Calculations with HSEsol, performed in VASP, provide the ionisation energy, band gap and electron affinity of the 14 sheets that contain bismuth shown below. For the relaxation of the structures, which was done first, PBEsol was used.

| crystal | ionisation energy (eV) | band gap (eV) | electron affinity (eV) |
|---|---|---|---|
| Bi4Sb2S9 | 6.400 | 1.2 | 5.178 |
| CdBi2S4 | 6.702 | 1.7 | 4.994 |
| BiSbSe3 | 6.019 | 1.1 | 4.955 |
| Bi4Sb2Te4S5 | 5.757 | 1.0 | 4.778 |
| Bi2TeSe2 | 6.372 | 1.6 | 4.768 |
| ZnBi2S4 | 6.500 | 1.8 | 4.691 |
| MnBi2S4 | 6.221 | 1.7 | 4.516 |
| PbBi2Te4 | 5.744 | 1.3 | 4.398 |
| AgBiCl4 | 7.280 | 2.9 | 4.393 |
| LiBiCl4 | 8.131 | 3.8 | 4.368 |
| Bi4Sb2Te9 | 5.502 | 1.2 | 4.351 |
| Bi2S3 | 6.401 | 2.1 | 4.294 |
| BiBr3 | 7.858 | 3.8 | 4.069 |
| InBiBr6 | 7.777 | 3.9 | 3.884 |

A higher ionisation energy tends to go with a larger band gap, although the relation is not strict. Against this tendency, the band gap of Bi4Sb2S9 is smaller than that of MnBi2S4, 1.2 eV as opposed to 1.7 eV, even though Bi4Sb2S9 has the higher ionisation energy of the two (6.400 eV as opposed to 6.221 eV). Averaged over the 4 crystals that contain antimony, the band gap is 1.1 eV. The remaining crystals give a mean of 2.5 eV. Of the crystals listed, InBiBr6 has the largest band gap, at 3.9 eV, and Bi4Sb2Te4S5 has the smallest, at 1.0 eV.